Comparison of crystals that contain antimony by effective electron mass, minimum direct gap and mean nearest-neighbour distance

We calculated the effective electron mass, minimum direct gap and mean nearest-neighbour distance for 14 crystals that contain antimony using vdW-DF-cx in SIESTA 5.4.2, and the results are gathered in the table. The mean atomic mass in the table is taken from the formula, not from the calculations. Whether a crystal in this list can be made is a separate question that such calculations do not answer, and some exist only on paper.

| crystal | electron mass (mₑ) | mean atomic mass (u) | minimum direct gap (eV) | mean nearest-neighbour distance (Å) |
|---|---|---|---|---|
| ScGe2SbTe5 (P3m1) | 0.27 | 105.55 | 0.38 | 2.941 |
| BiSbBr6 (C2) | 0.63 | 101.27 | 2.29 | 2.857 |
| InAlSb2 (P-4m2) | 0.03 | 96.33 | 0.43 | 2.735 |
| InAlSb2 (R3m) | 0.03 | 96.33 | 0.34 | 2.726 |
| AgSbCl4 (C2/m) | 0.80 | 61.91 | 1.51 | 2.696 |
| Sb4SeS5 (P2_1/m) | 0.44 | 72.63 | 0.95 | 2.618 |
| AlCdSbSe (R3m) | 0.08 | 85.03 | 0.53 | 2.571 |
| Al8Sb3As5 (Cm) | 0.11 | 59.73 | 0.82 | 2.515 |
| AlGa2SbAs2 (Cm) | 0.04 | 73.01 | 0.42 | 2.513 |
| BiSbO4 (Cmmm) | 0.37 | 65.79 | 1.49 | 2.092 |
| TaPb2SbO6 (Pmm2) | 0.45 | 81.31 | 0.99 | 2.084 |
| Li5SbO5 (C2/m) | 0.52 | 21.50 | 2.68 | 2.018 |
| Li2TaSbO6 (R3) | 0.68 | 41.26 | 2.97 | 1.979 |
| LiNbAlSbO6 (Pm) | 1.71 | 34.46 | 2.90 | 1.928 |

The minimum direct gap mostly follows the effective electron mass. Crystals whose effective electron mass is larger generally show a larger minimum direct gap. ScGe2SbTe5 runs against this trend. Its effective electron mass is larger than that of InAlSb2 (P-4m2) (0.27 mₑ against 0.03 mₑ), yet its minimum direct gap is smaller (0.38 eV against 0.43 eV). A mean effective electron mass of 0.97 mₑ is found for the 3 crystals that contain lithium, against 0.30 mₑ for the remaining ones.